The following table gives change in volume per atom and distance to the site's neighbours for 18 point defects in crystals that contain nitrogen. The values were obtained with PET-MAD-S 1.6, as implemented in UPET 0.3.1.

```json
[
  {"crystal": "WN", "crystal structure": "WC type", "defect": "25% Mo", "change in volume (%)": -0.2, "mean distance to neighbours (Å)": 2.20},
  {"crystal": "Sc4InN5", "crystal structure": "R-3m", "defect": "6.67% O", "change in volume (%)": 0.1, "mean distance to neighbours (Å)": 2.30},
  {"crystal": "Zr3Hf2N5", "crystal structure": "R-3m", "defect": "6.67% O", "change in volume (%)": 0.1, "mean distance to neighbours (Å)": 2.36},
  {"crystal": "Al2Ga4PN5", "crystal structure": "P3m1", "defect": "5% O", "change in volume (%)": 0.1, "mean distance to neighbours (Å)": 2.00},
  {"crystal": "NaCNO", "crystal structure": "R3m", "defect": "Cd-doped, cell of 32 atoms", "change in volume (%)": 0.2, "mean distance to neighbours (Å)": 2.35},
  {"crystal": "TiMo3CN3", "crystal structure": "P3m1", "defect": "16.7% F", "change in volume (%)": 0.4, "mean distance to neighbours (Å)": 2.31},
  {"crystal": "Zr2HfTiN4", "crystal structure": "P2/m", "defect": "C-doped, cell of 32 atoms", "change in volume (%)": 0.6, "mean distance to neighbours (Å)": 2.23},
  {"crystal": "InN", "crystal structure": "rock salt", "defect": "C-doped, cell of 32 atoms", "change in volume (%)": 0.6, "mean distance to neighbours (Å)": 2.33},
  {"crystal": "NbMo2CN2", "crystal structure": "P3m1", "defect": "B-doped, cell of 24 atoms", "change in volume (%)": 0.7, "mean distance to neighbours (Å)": 2.23},
  {"crystal": "AlBN2", "crystal structure": "P3m1", "defect": "Si-doped, −1% biaxial strain in the (0001) plane, cell of 36 atoms", "change in volume (%)": 0.8, "mean distance to neighbours (Å)": 1.77},
  {"crystal": "AlBAsN", "crystal structure": "Cm", "defect": "11.1% Sn, −1.5% biaxial strain in the (10-10) plane", "change in volume (%)": 0.8, "mean distance to neighbours (Å)": 2.22},
  {"crystal": "Zr2HfN3", "crystal structure": "I4/mmm", "defect": "16.7% C", "change in volume (%)": 1.1, "mean distance to neighbours (Å)": 2.29},
  {"crystal": "Ta2NbN3", "crystal structure": "Cm", "defect": "16.7% C", "change in volume (%)": 1.3, "mean distance to neighbours (Å)": 2.23},
  {"crystal": "ScAlGaN3", "crystal structure": "I4mm", "defect": "Cd-doped, cell of 30 atoms", "change in volume (%)": 2.6, "mean distance to neighbours (Å)": 2.29},
  {"crystal": "Al5GaPN5", "crystal structure": "P3m1", "defect": "Hg-doped, cell of 36 atoms", "change in volume (%)": 3.1, "mean distance to neighbours (Å)": 2.27},
  {"crystal": "MoN", "crystal structure": "P6_3/mmc", "defect": "S-doped, cell of 32 atoms", "change in volume (%)": 3.1, "mean distance to neighbours (Å)": 2.34},
  {"crystal": "VWN2", "crystal structure": "P-6m2", "defect": "25% O", "change in volume (%)": 3.7, "mean distance to neighbours (Å)": 2.33},
  {"crystal": "Si3Ge3N8", "crystal structure": "R-3m", "defect": "Bi-doped, cell of 28 atoms", "change in volume (%)": 6.0, "mean distance to neighbours (Å)": 2.05}
]
```

The change in volume per atom ranges from -0.2 % for WN with 25% Mo to 6.0 % for Bi-doped Si3Ge3N8. In this table, the change in volume per atom and the distance to the site's neighbours show no clear relation.